Computed volume per atom and maximum atomic spin moment for a set of crystals that contain phosphorus

This table gives volume per atom and maximum atomic spin moment for 12 crystals that contain phosphorus. The values are not measured. They were calculated with PBE, using VASP.

```
crystal              volume per atom (Å³)  max. spin moment of an atom (μB)
LuCo3P2 (P6/mmm)                     12.9                              0.10
Zr2NiSiP (C2/m)                      15.7                              0.00
Cr2AsP (Pmn2_1)                      13.2                              0.79
Ca2Fe7AsP3 (Pmn2_1)                  14.4                              2.29
Nb4CoP (P4/mcc)                      15.8                              0.00
TiMn6P4 (P-6m2)                      11.9                              1.90
MnZnP4 (P2_1/c)                      20.5                              3.94
LiFeP2O7 (P2_1)                      12.3                              4.08
VNiP (Pnma)                          11.7                              0.00
MnCoPI (P3m1)                        19.3                              3.72
Ti3Fe5P4 (Pm)                        11.8                              0.01
NbVP (Pnma)                          14.2                              0.00
```

The maximum atomic spin moment does not follow the volume per atom in any clear way for these crystals. The volume per atom of Ca2Fe7AsP3 is 14.4 Å³ and that of NbVP is 14.2 Å³, almost the same. Their maximum atomic spin moments, 2.29 μB and 0.00 μB, differ clearly. For the 3 crystals that contain manganese, the mean maximum atomic spin moment is 3.19 μB, compared with 0.81 μB for the others.

With PBE, calculated volumes tend to be slightly too large. As a result, the densities come out slightly too low. Some of these crystals exist only on paper. Calculations like these do not show which of them can be made.